Table of crystals of two elements with densities of states near the Fermi level

Below are 12 crystals of two elements. The columns give their densities of states near the Fermi level. These values come from r2SCAN calculations in VASP 6.6.1. All structures had been relaxed with PBEsol before this step. Unlike the other values, the mean atomic mass is not computed. It comes from the formula alone.

| crystal | mean atomic mass (u) | DOS within 0.2 eV of the Fermi level (states/eV per atom) |
|---|---|---|
| NiSi (Pmmn) | 43.39 | 0.255 |
| ZnHg3 (I4/mmm) | 166.79 | 0.295 |
| InAg (R-3m) | 111.34 | 0.350 |
| TaSi (Cmmm) | 104.52 | 0.384 |
| LiMg2 (P-3m1) | 18.52 | 0.412 |
| TaW2 (Fmmm) | 182.88 | 0.429 |
| IrMo2 (fluorite) | 128.04 | 0.852 |
| MnPd7 (Cmmm) | 99.98 | 0.938 |
| CoNi (Fd-3m) | 58.81 | 0.943 |
| SmO (rock salt) | 83.18 | 1.140 |
| Y3Au2 (P4/mbm) | 132.13 | 1.175 |
| ZrNb3 (P2/m) | 92.49 | 1.400 |

The mean atomic mass does not follow the density of states near the Fermi level in any clear way here. The density of states near the Fermi level ranges from 0.255 states/eV per atom to 1.400 states/eV per atom. The low end is NiSi. The high end is ZrNb3.